Table of minimum direct gap, formation energy, mean nearest-neighbour distance and effective electron mass for crystals that contain chlorine

None of the numbers below were measured. The minimum direct gap, formation energy, mean nearest-neighbour distance and effective electron mass of these 11 crystals that contain chlorine were calculated with PBEsol in VASP 6.6.1.

| crystal | structure | minimum direct gap (eV) | formation energy (eV/atom) | mean nearest-neighbour distance (Å) | electron mass (mₑ) |
|---|---|---|---|---|---|
| Mg4SbNCl2 | I-4m2 | 0.65 | -0.86 | 2.40 | 0.17 |
| Na2HCl | R-3m | 3.98 | -0.99 | 2.59 | 0.52 |
| CaSnNCl | R3m | 1.85 | -1.08 | 2.47 | 0.93 |
| Li3Ag3BrCl5 | P3m1 | 1.41 | -1.13 | 2.64 | 0.35 |
| Ca2SbCl | P3m1 | 1.37 | -1.48 | 2.87 | 0.34 |
| K4ZnHgCl8 | Pm | 3.10 | -1.54 | 2.59 | 0.76 |
| Ba2SbCl | R-3m | 0.84 | -1.63 | 3.37 | 0.39 |
| Cs3RbLi2In2Cl12 | R3m | 3.35 | -1.71 | 2.74 | 0.72 |
| Rb2K3Cl5 | C2/m | 5.12 | -1.93 | 3.25 | 0.38 |
| RbCl | rock salt | 4.89 | -1.98 | 3.27 | 0.42 |
| CsSrCl3 | cubic perovskite | 5.14 | -2.33 | 3.04 | 0.41 |

Here minimum direct gap and formation energy pull in opposite directions. Where the minimum direct gap is larger, the formation energy is usually lower. Not every crystal fits. Na2HCl has a minimum direct gap of 3.98 eV and Ba2SbCl one of 0.84 eV, so the minimum direct gap of Na2HCl is larger. Yet the formation energy of Na2HCl is higher: -0.99 eV/atom against -1.63 eV/atom.